For 13 films with (100) faces that contain silver, the surface energy and density of states near the Fermi level were calculated with PBEsol using GPAW 26.7.0, and the values are given below.

| crystal | crystal structure | film | surface energy (J/m²) | DOS within 0.2 eV of the Fermi level (states/eV per atom) |
|---|---|---|---|---|
| Ag2Pd(100) | C2/m | 16.9 Å | 1.563 | 0.334 |
| ZrAg(100) | P4/nmm | 5.2 Å | 1.821 | 0.938 |
| CuAg2Sn(100) | Pmn2_1 | 4.6 Å | 0.847 | 0.496 |
| NiCu3Ag2(100) | C2/m | 15.9 Å | 1.486 | 0.477 |
| TiAg(100) | P4/nmm | 5.7 Å | 1.854 | 1.102 |
| Al5Ag(100) | C2/m | 7.0 Å | 0.948 | 0.494 |
| CaAg(100) | Cmcm | 6.1 Å | 0.777 | 0.575 |
| Al6Ag(100) | C2/m | 4.3 Å | 1.164 | 0.522 |
| Cu2AgSn(100) | Pmn2_1 | 4.4 Å | 0.938 | 0.393 |
| CaNiAgP2(100) | I-4m2 | 4.0 Å | 0.891 | 0.496 |
| BaNiAgP2(100) | I-4m2 | 6.2 Å | 0.648 | 0.584 |
| InAg(100) | C2/m | 7.2 Å | 0.639 | 0.350 |
| Al4Ag(100) | C2/m | 12.3 Å | 1.067 | 0.425 |

For TiAg(100) a density of states near the Fermi level of 1.102 states/eV per atom was obtained, the highest in the set, and for Ag2Pd(100) one of 0.334 states/eV per atom, the lowest. Across these crystals, the density of states near the Fermi level gives no clear indication of the surface energy.